Below are 13 single layers that contain sulfur with their work function, band gap and mean nearest-neighbour distance. All values were calculated with PBE+D3(BJ) in the unnamed plane-wave code.

```
crystal	work function (eV)	band gap (eV)	mean nearest-neighbour distance (Å)
Ti4Te6SeS	4.8	0.0	2.6103
Hf3SnSe2S6	6.2	0.0	2.5751
TiSnSe3S	5.7	0.0	2.5401
HfTiSe2S2	5.5	0.0	2.5042
Zr2HfTaS8	5.3	0.0	2.5014
TaSn2SeS5	5.7	0.0	2.4954
NbW2Se2S4	5.6	0.0	2.4466
NbWS4	5.9	0.0	2.4228
HfVS4	5.8	0.0	2.4192
VMoS4	5.9	0.0	2.3569
VS2	5.4	0.0	2.3381
Cr2MoS6	5.5	0.0	2.2802
FeS	4.8	0.0	2.1610
```

Of all the crystals here, Ti4Te6SeS has the largest mean nearest-neighbour distance (2.6103 Å) and FeS the smallest (2.1610 Å). I can't see any clear relation between work function and mean nearest-neighbour distance in this table.